Values of elastic constant C12 and elastic constant C33 for crystals of three elements

For 13 crystals of three elements, the table gives the elastic constant C12 and elastic constant C33 as calculated with MACE-MPA-0 in MACE.

| crystal | C12 (GPa) | C33 (GPa) |
|---|---|---|
| Na2InSn (P6_3/mmc) | 28.69 | 25.44 |
| LiAsO3 (R-3c) | 45.86 | 41.13 |
| AlCuTe2 (R3m) | 39.30 | 78.11 |
| ZnPb3Se4 (R-3m) | 61.60 | 78.43 |
| Ge2Sn5C3 (R3m) | 61.25 | 85.37 |
| MnFe2Co9 (P4/mmm) | 125.43 | 170.06 |
| MgCu4O5 (R3m) | 119.12 | 171.95 |
| TiAlO3 (R3c) | 187.08 | 260.83 |
| Al3PN2 (P3m1) | 86.99 | 302.59 |
| Si4SnC5 (I-4) | 97.09 | 303.94 |
| Ti2NbN3 (P-3m1) | 164.60 | 364.63 |
| VMo3N4 (P-3m1) | 281.15 | 799.87 |
| WMo7N8 (P3m1) | 187.24 | 854.90 |

Crystals with a higher elastic constant C33 tend to have a higher elastic constant C12 as well. A counterexample is Al3PN2, whose elastic constant C33 of 302.59 GPa is higher than the 170.06 GPa of MnFe2Co9, while its elastic constant C12, 86.99 GPa, is lower than the 125.43 GPa found for MnFe2Co9. Among the crystals, 4 contain nitrogen. Their mean elastic constant C12 is 180.00 GPa, that of the others 85.05 GPa.